For 6 crystals of space group P6_3mc that contain antimony, the Debye temperature, elastic constant C11 and density were calculated with r2SCAN in VASP and collected in the table below.

| crystal | elastic Debye temperature (K) | C11 (GPa) | density (g/cm³) |
|---|---|---|---|
| KSnSb | 186.71 | 49.11 | 4.2 |
| KGeSb | 225.05 | 61.54 | 4.0 |
| AlGaInSb3 | 245.78 | 91.33 | 5.1 |
| Ga4SbAs3 | 322.32 | 128.54 | 5.4 |
| Ga4SbP3 | 385.00 | 147.94 | 4.6 |
| Ga4SbN3 | 394.42 | 161.48 | 6.1 |

The ranking by Debye temperature matched the ranking by elastic constant C11 without a single exception.